Below are calculated mean nearest-neighbour distance and surface energy for 6 films with (11-20) faces. Method: SevenNet-l3i5, program: SevenNet.

| crystal | crystal structure | film | mean nearest-neighbour distance (Å) | surface energy (J/m²) |
|---|---|---|---|---|
| MoN(11-20) | WC type | 5.7 Å | 2.073 | 1.756 |
| Al3CoCu(11-20) | P3m1 | 6.1 Å | 2.423 | 1.446 |
| Ti2Co2NiSi4(11-20) | P3m1 | 7.5 Å | 2.312 | 1.625 |
| TaN(11-20) | WC type | 7.3 Å | 2.146 | 2.573 |
| HgZnTe2(11-20) | R3m | 4.5 Å | 2.659 | 0.085 |
| ZnPtAs2(11-20) | R3m | 4.1 Å | 2.502 | 0.291 |

Crystals with a higher surface energy mostly have a smaller mean nearest-neighbour distance, though not in every case. This does not hold for TaN(11-20) and MoN(11-20), though: the surface energy of TaN(11-20) is higher (2.573 J/m² compared with 1.756 J/m²), yet its mean nearest-neighbour distance is larger than that of MoN(11-20) (2.146 Å compared with 2.073 Å). HgZnTe2(11-20) has the largest mean nearest-neighbour distance in the table at 2.659 Å, and MoN(11-20) the smallest at 2.073 Å.